Below you'll find gap between filled and empty levels and maximum atomic spin moment for 13 point defects in crystals that contain potassium. These are calculated values. I used CP2K 2026.2 with PBE.

```
crystal	crystal structure	defect	gap between filled and empty levels (eV)	max. spin moment of an atom (μB)
K2MnPI	Ima2	P-on-Mn antisite, cell of 30 atoms	0.5	4.7
KFeTe2	C2/c	Ni-doped, +3% biaxial strain in the (010) plane, cell of 32 atoms	0.1	3.2
KNiP3O9	R3	O vacancy (site 3 of 3), cell of 27 atoms	1.4	1.7
K2O	P-3	N-doped, cell of 27 atoms	0.6	1.0
K4NaCl5	R-3m	Te-doped, cell of 30 atoms	0.2	0.9
KYS2	R-3m	12.5% As	0.0	0.6
KLiTa2O6	Pmm2	Ta vacancy, cell of 29 atoms	0.5	0.5
K2NaGaP2	Ibam	Na vacancy, cell of 23 atoms	0.0	0.2
KCl	Immm	Cl vacancy, −1% biaxial strain in the (110) plane, cell of 31 atoms	0.2	0.2
KNbF6	P4_2/mcm	Sn-doped, cell of 32 atoms	0.0	0.2
KSbO3	R-3	Sn-doped, cell of 40 atoms	0.0	0.1
KAuF4	I4/mcm	K vacancy, cell of 23 atoms	0.0	0.1
KInS2	R-3m	K vacancy, cell of 27 atoms	0.0	0.1
```

Crystals with a larger gap between filled and empty levels mostly have a larger maximum atomic spin moment as well. It's a tendency, not a rule. Ni-doped KFeTe2 and the Ta vacancy in KLiTa2O6 are a counterexample. With 0.5 eV against 0.1 eV, the Ta vacancy in KLiTa2O6 has the larger gap between filled and empty levels. But its maximum atomic spin moment is smaller: 0.5 μB, against 3.2 μB for Ni-doped KFeTe2. The Cl vacancy in KCl and KYS2 with 12.5% As are another exception. The Cl vacancy in KCl has the larger gap between filled and empty levels, 0.2 eV against 0.0 eV. Still, its maximum atomic spin moment is smaller, 0.2 μB against 0.6 μB. Group the crystals by whether they contain phosphorus. The 3 that do have a mean maximum atomic spin moment of 2.2 μB. The others come to 0.7 μB.